Calculated formation energy and density of crystals of space group Pmmn that contain silicon

This memo covers 9 crystals of space group Pmmn that contain silicon. Their formation energy and density were calculated with UPET 0.3.1 using PET-OMat-S, and the results are tabulated below.

| crystal | formation energy (eV/atom) | density (g/cm³) |
|---|---|---|
| Ti2SiC | -0.60 | 4.25 |
| ZrTiSi4 | -0.59 | 4.46 |
| ZrTiSi2 | -0.56 | 4.84 |
| TiVSiGe | -0.35 | 5.67 |
| NiSi | -0.46 | 6.23 |
| CoSi | -0.42 | 6.47 |
| Nb2SiC | -0.32 | 6.51 |
| PdSi | -0.49 | 7.74 |
| TiTaSiGe | -0.34 | 8.57 |

On the whole, crystals with a higher formation energy also have a higher density. Compare TiVSiGe with PdSi: formation energy -0.35 eV/atom against -0.49 eV/atom, density 5.67 g/cm³ against 7.74 g/cm³. Here the higher formation energy comes with a lower density, contrary to the tendency. Of the crystals listed, TiTaSiGe has the highest density (8.57 g/cm³) and Ti2SiC the lowest (4.25 g/cm³).